Net spin moment per atom and degree of spin polarisation near the Fermi level of crystals that contain ruthenium

This table brings together 8 crystals that contain ruthenium and their net spin moment per atom and degree of spin polarisation near the Fermi level. The numbers come from LDA calculations run in VASP. The structures used here come from an earlier relaxation with PBE. The mean atomic mass is included for reference and follows from the formula alone.

| crystal | net moment per atom (μB) | degree of spin polarisation (%) | mean atomic mass (u) |
|---|---|---|---|
| CoNi2Ru (F-43m) | 0.82 | 1.52 | 69.35 |
| NbRuPb2O6 (I4/m) | 0.10 | 59.68 | 70.44 |
| Sr2NbRuO6 (I4/m) | 0.10 | 61.76 | 46.52 |
| Ba2NbRuO6 (Fm-3m) | 0.10 | 60.68 | 56.46 |
| Ca2NbRuO6 (I4/m) | 0.10 | 76.12 | 37.01 |
| Sc2CoRuO6 (C2/m) | 0.30 | 83.16 | 34.59 |
| Fe2RuSbO6 (R3) | 0.09 | 41.18 | 43.05 |
| Co4NiPtRu2 (P2/m) | 0.76 | 12.11 | 86.46 |

No crystal here goes above the degree of spin polarisation near the Fermi level of Sc2CoRuO6, which is 83.16 %, or below that of CoNi2Ru, which is 1.52 %. On the whole, crystals with a higher mean atomic mass have a lower degree of spin polarisation near the Fermi level, though not every pair follows this. Not every crystal fits, though. Ba2NbRuO6 has a higher mean atomic mass than Fe2RuSbO6 (56.46 u against 43.05 u), yet a higher degree of spin polarisation near the Fermi level (60.68 % against 41.18 %). The mean atomic mass of CoNi2Ru, 69.35 u, is very close to that of NbRuPb2O6, 70.44 u. Their degree of spin polarisation near the Fermi level is not: 1.52 % for CoNi2Ru and 59.68 % for NbRuPb2O6. If we split the table, the 4 crystals that contain niobium come to a mean degree of spin polarisation near the Fermi level of 64.56 %, against 34.49 % for all others.